The table lists bulk modulus, density and maximum zone-centre phonon frequency without LO shift for 16 crystals that contain palladium, calculated with PET-OMat-S in UPET.

| crystal | structure | bulk modulus (GPa) | density (g/cm³) | max. phonon at Γ, no LO shift (cm⁻¹) |
|---|---|---|---|---|
| Zn3Pd3GeSn | Pm | 100.8 | 9.107 | 184.14 |
| Co3PdSi4 | Pm | 175.2 | 6.532 | 436.90 |
| Li2PdH4 | I4/mmm | 31.9 | 3.169 | 1853.83 |
| Al4CuPd | P4/mmm | 98.8 | 4.533 | 335.29 |
| Ca2MgCdPd | Imm2 | 40.3 | 4.127 | 242.77 |
| PdRuSi2 | P2_1/m | 168.9 | 7.669 | 408.63 |
| LuPdSb | half-Heusler | 91.9 | 9.665 | 148.80 |
| Fe4Co3Pd | Cmmm | 169.5 | 8.667 | 261.25 |
| NiPd | I4_1/amd | 175.7 | 10.390 | 237.56 |
| PdAs2O6 | P-31m | 133.7 | 5.852 | 677.66 |
| LiMgHgPd | F-43m | 70.0 | 8.071 | 321.53 |
| Ti4PdSi | P-6m2 | 127.4 | 5.682 | 340.96 |
| Ni2Pd2PtSi3 | Pm | 146.3 | 9.050 | 390.39 |
| MnFeNi3Pd3 | P-4m2 | 161.0 | 9.600 | 251.05 |
| Fe2CoNi3Pd2 | Pmm2 | 133.9 | 9.454 | 257.48 |
| Ag2PdSn | P3m1 | 77.0 | 9.525 | 184.74 |

The highest maximum zone-centre phonon frequency without LO shift in the table belongs to Li2PdH4 (1853.83 cm⁻¹), the lowest to LuPdSb (148.80 cm⁻¹). On the whole, maximum zone-centre phonon frequency without LO shift and density move in opposite directions here: where the maximum zone-centre phonon frequency without LO shift is higher, the density is mostly lower. The comparison of Ni2Pd2PtSi3 with Ca2MgCdPd runs against the tendency: the maximum zone-centre phonon frequency without LO shift of Ni2Pd2PtSi3 is higher (390.39 cm⁻¹ against 242.77 cm⁻¹), whereas its density is higher (9.050 g/cm³ against 4.127 g/cm³).